**Bulk modulus, volume per atom and elastic constant C44 for a set of crystals of space group P-6m2**

The table below lists the bulk modulus, volume per atom and elastic constant C44 of 9 crystals of space group P-6m2, all calculated with PET-OMat-S in UPET.

| crystal | bulk modulus (GPa) | volume per atom (Å³) | C44 (GPa) |
|---|---|---|---|
| Cr4GaInC2 | 139.58 | 11.990 | 99.5 |
| Nb5C2N3 | 293.20 | 11.379 | 155.2 |
| NiRu11 | 283.37 | 13.575 | 138.7 |
| Mn2CoRhGe2 | 135.01 | 13.328 | 28.9 |
| NbRu4MoC6 | 316.43 | 10.159 | 97.7 |
| InNi2Cu | 116.17 | 15.511 | 34.1 |
| TiMo2N3 | 309.96 | 9.981 | 158.0 |
| Li2TaZnO4 | 119.28 | 11.383 | 65.1 |
| Pt3Ru3W2 | 290.55 | 14.842 | 131.2 |

The bulk modulus is highest for NbRu4MoC6, at 316.43 GPa, and lowest for InNi2Cu, at 116.17 GPa. On the whole, a higher bulk modulus goes along with a higher elastic constant C44 in this set. One pair that goes against the trend is NbRu4MoC6 and NiRu11. The bulk modulus is 316.43 GPa for NbRu4MoC6 and 283.37 GPa for NiRu11, while the elastic constant C44 is 97.7 GPa and 138.7 GPa, so the elastic constant C44 of NbRu4MoC6 is lower despite its higher bulk modulus. Averaged over the 3 entries that contain ruthenium, the bulk modulus is 296.78 GPa, while the remaining crystals average 185.53 GPa. Calculations like these do not tell us whether all of these crystals can actually be made, and some of them exist only on paper.